Films with (110) faces: surface energy and work function

The surface energy and work function below were calculated for 6 films with (110) faces with RPBE, using SIESTA.

| crystal | crystal structure | film | surface energy (J/m²) | work function (eV) |
|---|---|---|---|---|
| BSb(110) | zinc blende | 5.5 Å | 1.1 | 4.94 |
| WMoSi4(110) | C2/m | 8.9 Å | 2.1 | 4.81 |
| CrAu4(110) | I4/m | 9.2 Å | 1.1 | 4.50 |
| AgAu(110) | P4/mmm | 10.3 Å | 0.9 | 4.20 |
| KNaAu2(110) | P4/mmm | 10.7 Å | 0.3 | 2.53 |
| SrHg(110) | CsCl type | 14.2 Å | 0.7 | 1.03 |

Crystals with a higher surface energy mostly have a larger work function as well. One exception is WMoSi4(110) compared with BSb(110): a higher surface energy (2.1 J/m² against 1.1 J/m²), but a smaller work function (4.81 eV against 4.94 eV). The surface energy averages 0.8 J/m² among the 3 crystals that contain gold and 1.3 J/m² among the rest.